Calculations with revPBE in GPAW 26.7.0 gave net spin moment per atom and band gap for 10 crystals that contain fluorine. The results are listed below. The structures used here come from a relaxation with PBEsol. That step came first.

```
crystal   structure  net moment per atom (μB)  band gap (eV)
LiVF4        I4_1md                     0.333          0.000
ZnCu3F8        Cmmm                     0.250          0.000
Cu2F3          R-3c                     0.200          0.000
LiCu2F5        Cmcm                     0.247          0.000
TiF2       fluorite                     0.667          0.640
Na2CuF4      P2_1/c                     0.143          1.063
Cs2MnH5F       I4mm                     0.333          2.000
MnF2         rutile                     0.000          2.299
Cs2MnF6       Fm-3m                     0.333          2.744
Cs2MnHF5       I4mm                     0.333          2.834
```

The crystals that contain manganese number 4. Their band gap is 2.469 eV on average, against 0.284 eV for the others. Here the band gap says little about the net spin moment per atom. No clear trend is seen.